# Crystals of space group C2: maximum zone-centre phonon frequency without LO shift and Poisson's ratio

Below you'll find the maximum zone-centre phonon frequency without LO shift and Poisson's ratio of 7 crystals of space group C2. Everything was calculated in VASP at the PBEsol level. The mean atomic mass is fixed by the formula alone and isn't an output of the calculations.

| crystal | max. phonon at Γ, no LO shift (cm⁻¹) | mean atomic mass (u) | Poisson's ratio |
|---|---|---|---|
| TeSe5 | 205.4 | 87 | 0.243 |
| AlIn3Sb2As2 | 330.6 | 96 | 0.289 |
| Ga2Cu2TeS3 | 331.7 | 61 | 0.309 |
| Li2Ga2TeSe3 | 346.0 | 65 | 0.307 |
| Al2Au2SeS3 | 419.9 | 78 | 0.335 |
| Al2Ga2P3Cl3 | 434.0 | 39 | 0.294 |
| GeC3O8 | 1205.2 | 20 | 0.171 |

There's no obvious trend connecting mean atomic mass with Poisson's ratio in these data. Of the crystals listed, 3 contain aluminium. Their Poisson's ratio averages 0.306, against 0.258 for the remaining ones.